### Computed effective hole mass, elastic constant C44 and elastic constant C33 for crystals that contain oxygen

Calculations with PBE in SIESTA were carried out for 10 crystals that contain oxygen. The resulting effective hole mass, elastic constant C44 and elastic constant C33 are summarized in the table.

\begin{tabular}{lrrrr}
\hline
crystal & structure & hole mass (mₑ) & C44 (GPa) & C33 (GPa) \\
\hline
LiBiO3 & R-3 & 3.394 & 10.2 & 75 \\
BaO2 & I4/mmm & 3.047 & 23.9 & 105 \\
HfZnO3 & R3c & 2.362 & 87.4 & 256 \\
HfSi2SnO8 & I-4m2 & 2.246 & 92.4 & 427 \\
Ti2SnPbO6 & R-3 & 1.984 & 20.8 & 126 \\
ScInO3 & R3c & 1.688 & 65.3 & 211 \\
Sc2BiBrO4 & P4/mmm & 1.360 & 5.0 & 151 \\
MgZn2CdO4 & P3m1 & 0.741 & 31.4 & 176 \\
CsAu3O2 & P-3m1 & 0.600 & 3.7 & 12 \\
SrPbO2 & P4/mmm & 0.131 & 42.8 & 165 \\
\hline
\end{tabular}

The elastic constant C33 is highest for HfSi2SnO8 (427 GPa) and lowest for CsAu3O2 (12 GPa). A broad positive relation between elastic constant C44 and elastic constant C33 is seen: the crystals with a higher elastic constant C44 mostly show a higher elastic constant C33. An exception to this tendency is provided by BaO2 and Sc2BiBrO4: BaO2 has the higher elastic constant C44 of the two (23.9 GPa against 5.0 GPa), yet its elastic constant C33 (105 GPa) is lower than that of Sc2BiBrO4 (151 GPa).